**Films that contain cobalt: net spin moment per atom and work function**

For 9 films that contain cobalt, net spin moment per atom and work function were calculated with PBE using Quantum ESPRESSO 7.5. The results are given below.

| crystal | crystal structure | film | net moment per atom (μB) | work function (eV) |
|---|---|---|---|---|
| Co5Pd2(0001) | – | 14 Å, Pd at the surface | 1.283 | 4.960 |
| Co2Pd(10-10) | P6_3/mmc | 10.9 Å | 1.400 | 4.403 |
| Ta2CoMo(110) | Heusler | 4.5 Å | 0.001 | 4.360 |
| AlCo(10-10) | R-3m | 4.7 Å | 0.455 | 4.301 |
| Fe2CoNi(100) | I-4m2 | 3.5 Å | 2.134 | 4.230 |
| AlCoCu(11-20) | P3m1 | 5.3 Å | 0.458 | 4.197 |
| TiCo(110) | CsCl type | 8.4 Å | 0.101 | 4.079 |
| Al4Co(10-11) | R-3m | 9.8 Å | 0.104 | 4.072 |
| Fe2Co3(001) | I4/mmm | 7.1 Å | 2.122 | 4.040 |

The largest work function in the table belongs to Co5Pd2(0001) (4.960 eV), the smallest to Fe2Co3(001) (4.040 eV). In this table, work function and net spin moment per atom appear unrelated. The work function of Al4Co(10-11) (4.072 eV) is close to that of Fe2Co3(001) (4.040 eV), while their net spin moments per atom are 0.104 μB and 2.122 μB.